Included here are 8 crystals of space group I4/mcm that contain nitrogen, each with its lattice parameter c, band gap and volume per atom. The calculations were carried out in VASP at the PBEsol level.

| crystal | c (Å) | band gap (eV) | volume per atom (Å³) |
|---|---|---|---|
| CaBe2N2 | 6.74 | 2.405 | 10.345 |
| SrBe2N2 | 7.46 | 1.903 | 11.694 |
| SrTaNO2 | 8.20 | 0.778 | 12.835 |
| BaBe2N2 | 8.27 | 1.238 | 13.157 |
| NaN3 | 9.17 | 0.000 | 19.977 |
| CsN3 | 9.29 | 0.000 | 35.761 |
| KN3 | 9.34 | 0.000 | 28.590 |
| RbN3 | 9.37 | 0.000 | 32.191 |

There is a broad tendency for a larger volume per atom to go with a smaller band gap. One counter-example is BaBe2N2, whose volume per atom of 13.157 Å³ is larger than the 12.835 Å³ of SrTaNO2. Even so, its band gap is larger, at 1.238 eV compared with 0.778 eV. The series CaBe2N2 2.405 eV, SrBe2N2 1.903 eV, BaBe2N2 1.238 eV replaces one element by the next member of its group each time, and the band gap decreases throughout. As is usual for PBEsol, the calculated band gaps here are likely to be smaller than measured values.